### Ionisation energy, electron affinity and band gap across films that contain gallium

Below are 18 films that contain gallium. The ionisation energy, electron affinity and band gap in the table come from r2SCAN calculations run in the unnamed code. These runs start from structures that had already been relaxed with PBE.

```
crystal	crystal structure	film	ionisation energy (eV)	electron affinity (eV)	band gap (eV)
GaInSe3(11-20)	R3c	10.2 Å	6.175	5.32	0.853
AlGa5N6(10-10)	P31m	9.6 Å	6.137	3.83	2.304
Ga3InN4(010)	Cm	8.3 Å	5.772	4.42	1.351
GaIn3N4(010)	Cm	3.5 Å	5.551	4.14	1.416
Al2Ga2SbAs3(11-20)	R3m	4.1 Å	5.540	3.57	1.968
AlGa2In2As5(11-20)	R3m	4.2 Å	5.535	3.59	1.942
GaIn4P5(11-20)	R3m	6.2 Å	5.478	4.55	0.931
LiGaTe2(11-20)	R3m	11.0 Å	5.464	4.48	0.980
Ga5InAs3P3(10-10)	P31m	18.1 Å	5.197	3.87	1.327
Ga2AsN(11-20)	R3m	5.4 Å	5.153	4.59	0.567
GaIn5As6(010)	Cm	19.5 Å	5.048	4.49	0.559
Al2Ga3SbAs4(010)	Imm2	6.2 Å	5.024	4.81	0.215
GaIn2Sb2As(010)	Cm	9.0 Å	4.936	3.85	1.090
AlGaInBSb4(010)	Cm	10.7 Å	4.874	4.14	0.736
AlGaIn3Sb3N2(010)	Cm	8.0 Å	4.812	4.21	0.597
GaIn4Sb5(11-20)	R3m	9.3 Å	4.801	3.90	0.902
GaIn4Bi5(100)	I-4m2	4.8 Å	4.580	3.88	0.703
ScAlGaN3(010)	C2/c	13.9 Å	4.310	2.63	1.678
```

Of all entries, AlGa5N6(10-10) has the largest band gap (2.304 eV), while the band gap of Al2Ga3SbAs4(010) is smallest (0.215 eV). The electron affinity and the band gap tend to move in opposite directions in this table. Compare Ga3InN4(010) with GaIn4Bi5(100): at 4.42 eV against 3.88 eV, the electron affinity of Ga3InN4(010) is larger, while its band gap of 1.351 eV is larger than the 0.703 eV of GaIn4Bi5(100). AlGa5N6(10-10) and GaIn4Sb5(11-20) have nearly the same electron affinity (3.83 eV and 3.90 eV), but clearly different band gaps: 2.304 eV and 0.902 eV.